Computed density of states near the Fermi level and work function, films with (100) faces

The density of states near the Fermi level and work function shown here were calculated for 13 films with (100) faces with VASP 6.6.1 at the PW91 level. The calculations start from structures that had already been relaxed with PBEsol.

| crystal | crystal structure | film | DOS within 0.2 eV of the Fermi level (states/eV per atom) | work function (eV) |
|---|---|---|---|---|
| ZrTiSi2(100) | Pmn2_1 | 7.4 Å | 0.604 | 3.8 |
| Mg3RuC4(100) | Immm | 8.5 Å | 0.370 | 3.8 |
| TiNbCu2(100) | P2/m | 9.6 Å | 1.105 | 3.8 |
| LuNi2B2C(100) | I4/mmm | 5.1 Å | 0.519 | 4.3 |
| InNi3Pd(100) | – | 7 Å, In at the surface | 1.399 | 4.4 |
| TiPdSi2(100) | Pmn2_1 | 5.9 Å | 0.665 | 4.6 |
| CoNiSiGe(100) | P2_1 | 13.5 Å | 0.526 | 4.6 |
| Ni2Si(100) | Pnma | 9.8 Å | 0.479 | 4.7 |
| PdPtGe2(100) | Pmn2_1 | 9.1 Å | 0.477 | 4.8 |
| Pt2SiGe(100) | Pmn2_1 | 7.3 Å | 0.411 | 4.8 |
| CoWSi(100) | Pnma | 9.0 Å | 0.931 | 4.9 |
| Si3C(100) | Pmn2_1 | 8.4 Å | 0.170 | 4.9 |
| Ni3Pd2(100) | – | 7 Å, Pd at the surface | 1.672 | 5.0 |

Density of states near the Fermi level and work function do not appear to be linked in any clear way here.